Calculated volume per atom and density of states near the Fermi level of crystals that contain vanadium

Below you will find 12 crystals that contain vanadium. Their volume per atom and density of states near the Fermi level were computed with HSE06 in the unnamed plane-wave code.

| crystal | volume per atom (Å³) | DOS within 0.2 eV of the Fermi level (states/eV per atom) |
|---|---|---|
| VW (CsCl type) | 14.272 | 0.707 |
| Nb2V2CN3 (P4mm) | 9.716 | 0.534 |
| VAlNi2 (Heusler) | 11.828 | 0.470 |
| V2AlN (P6_3/mmc) | 11.275 | 0.428 |
| HfTi2VN4 (Pmm2) | 9.685 | 0.396 |
| VGe (P2_13) | 13.964 | 0.339 |
| Ta2V2CN (P3m1) | 12.011 | 0.325 |
| Nb3VCN3 (P3m1) | 10.265 | 0.278 |
| SrVO3 (cubic perovskite) | 11.050 | 0.243 |
| V2CrFe (Heusler) | 11.596 | 0.222 |
| V2FeW (Heusler) | 12.907 | 0.215 |
| TaVSi2As2 (P4mm) | 14.960 | 0.160 |

VW comes out on top in density of states near the Fermi level, at 0.707 states/eV per atom, while TaVSi2As2 sits at the bottom with 0.160 states/eV per atom. Sorting by density of states near the Fermi level does not bring any clear order into volume per atom for this set.